For 14 crystals of space group P-42m, minimum optical phonon frequency and lattice parameter c were calculated with PBEsol, using Quantum ESPRESSO.

| crystal | min. optical phonon at Γ (cm⁻¹) | c (Å) |
|---|---|---|
| AlGaIn2Sb4 | 36.8 | 6.34 |
| ScAlGa2N4 | 181.6 | 4.52 |
| In4SbAs2P | 45.7 | 6.13 |
| AlGaB2P4 | 147.6 | 5.18 |
| Al2GaInN4 | 152.2 | 4.55 |
| ZrHf3O8 | 83.6 | 5.15 |
| Zr3HfO8 | 99.5 | 5.17 |
| ScAl2GaN4 | 206.4 | 4.56 |
| Mg4Te2SeS | 55.4 | 6.07 |
| Li2VCuS4 | 71.9 | 5.28 |
| YAlGa2N4 | 165.0 | 4.60 |
| AlGa2InP4 | 77.8 | 5.57 |
| AlGa2BN4 | 199.1 | 4.24 |
| Y2ScAlN4 | 130.7 | 4.81 |

A smaller lattice parameter c is mostly found in crystals whose minimum optical phonon frequency is higher. Compare AlGaB2P4 and ZrHf3O8: the minimum optical phonon frequency is higher for AlGaB2P4 (147.6 cm⁻¹, against 83.6 cm⁻¹), but the lattice parameter c is larger (5.18 Å, against 5.15 Å). The highest minimum optical phonon frequency belongs to ScAl2GaN4 (206.4 cm⁻¹), the lowest to AlGaIn2Sb4 (36.8 cm⁻¹).